Using SIESTA 5.4.2 with PBE, the net spin moment per atom and density of states near the Fermi level were calculated for 11 crystals that contain sulfur, and the results are collected below. The crystal structures had been relaxed beforehand with PBEsol.

```
crystal           structure  net moment per atom (μB)  DOS within 0.2 eV of the Fermi level (states/eV per atom)
BaRu2Sb2S            P4/mmm                     0.234                                                      0.821
BaTi2Sb2S            P4/mmm                     0.332                                                      0.780
LaFeS3     cubic perovskite                     0.531                                                      0.733
CrMoSi2S2              P2/m                     0.180                                                      0.615
TlFeNiS2              I-4m2                     0.443                                                      0.570
MnCoS2                P-3m1                     0.571                                                      0.539
Fe2CS                Pmc2_1                     0.184                                                      0.445
Sr2FeSO6              Fm-3m                     0.404                                                      0.427
TaCrS4                 Cmmm                     0.443                                                      0.380
BaCr2Sb2S            P4/mmm                     1.175                                                      0.379
VSnS4                  Cmmm                     0.178                                                      0.379
```

TaCrS4 (density of states near the Fermi level 0.380 states/eV per atom, net spin moment per atom 0.443 μB) and BaCr2Sb2S (density of states near the Fermi level 0.379 states/eV per atom, net spin moment per atom 1.175 μB) are nearly matched in the first property and distinct in the second. For these crystals, density of states near the Fermi level and net spin moment per atom vary largely independently of one another. For the 3 crystals that contain barium, the density of states near the Fermi level averages 0.660 states/eV per atom. The remaining crystals average 0.511 states/eV per atom.